The table lists 7 films that contain silicon with their electron affinity and minimum direct gap. All values were calculated with WC in GPAW. The geometries come from an earlier relaxation with PBE.

| crystal | crystal structure | film | electron affinity (eV) | minimum direct gap (eV) |
|---|---|---|---|---|
| SiSnSeO3(100) | – | 9 Å, Se at the surface | 4.552 | 0.473 |
| SiGe4(100) | C2/m | 17.4 Å, H-capped | 3.784 | 0.784 |
| Si2GeN4(010) | P2_1/m | 7.5 Å | 4.933 | 0.925 |
| Si2GeC(100) | Pmn2_1 | 3.4 Å | 4.050 | 1.048 |
| Si3N4(0001) | P6_3/m | 7.3 Å | 3.936 | 1.864 |
| SiC(10-10) | P6_3mc | 5.4 Å, H-capped | 2.017 | 3.073 |
| SiO2(10-10) | R32 | 4.6 Å | 2.933 | 3.978 |

Of all the crystals here, SiO2(10-10) has the largest minimum direct gap: 3.978 eV. At the other end sits SiSnSeO3(100), with 0.473 eV. Compare the minimum direct gap with the electron affinity. In most cases the crystal whose minimum direct gap is larger has the smaller electron affinity. Si2GeC(100) and SiGe4(100) break the pattern. With 1.048 eV against 0.784 eV, Si2GeC(100) has the larger minimum direct gap. Its electron affinity of 4.050 eV is larger than the 3.784 eV of SiGe4(100). 3 crystals in the table contain germanium. Their mean minimum direct gap is 0.919 eV. The rest average 2.347 eV.